A look at crystals of space group Cmce through their minimum direct gap and volume per atom

Using VASP 6.6.1 and the PBE method, we computed the minimum direct gap and volume per atom for 6 crystals of space group Cmce, and the table gathers them in one place. The mean atomic mass in the table is not a result of the calculations. It follows directly from the chemical formula.

| crystal | mean atomic mass (u) | minimum direct gap (eV) | volume per atom (Å³) |
|---|---|---|---|
| La2PdO4 | 64 | 0.505 | 15.291 |
| Sr3AlAs3 | 74 | 0.971 | 29.270 |
| LaSO | 62 | 1.997 | 19.638 |
| La2ZnO4 | 58 | 2.207 | 14.430 |
| V2Zn3O8 | 33 | 2.747 | 11.599 |
| BaSiN2 | 48 | 2.991 | 15.683 |

The volume per atom ranges from 11.599 Å³ for V2Zn3O8 up to 29.270 Å³ for Sr3AlAs3. There is a general tendency in the table for a higher mean atomic mass to go along with a larger volume per atom. One exception is La2PdO4. Its mean atomic mass of 64 u is higher than the 62 u of LaSO, but its volume per atom, at 15.291 Å³, is smaller than that of LaSO, at 19.638 Å³.